Calculated mean nearest-neighbour distance and band gap of crystals of four elements

The table below lists the calculated mean nearest-neighbour distance and band gap of 11 crystals of four elements, obtained with PBE in VASP.

```
crystal     structure  mean nearest-neighbour distance (Å)  band gap (eV)
NiPtRh2Pb8       P422                                 2.93            0.0
NaLiAl2Se4     P4/mmm                                 2.63            0.0
Cs2CdClF3        Immm                                 2.51            3.6
AlGa4InAs6       C222                                 2.50            0.2
Mg2Zn2TeS3       Amm2                                 2.45            1.0
Al2Ga3InP6       P3m1                                 2.39            1.1
ZrNb2WN4           Cm                                 2.21            0.0
Ba3TiNb2O9      P-3m1                                 2.21            0.0
AlGa5Sb3N3         Pm                                 2.18            0.0
KHf2BiO6         Pmm2                                 2.16            3.2
Y2AlGa2N5        I4mm                                 2.03            0.4
```

No clear connection between band gap and mean nearest-neighbour distance can be read from these values.

Keep in mind that PBE usually gives band gaps smaller than those measured. Not all of the crystals here need be makeable, and calculations of this kind cannot settle that. Some exist only on paper.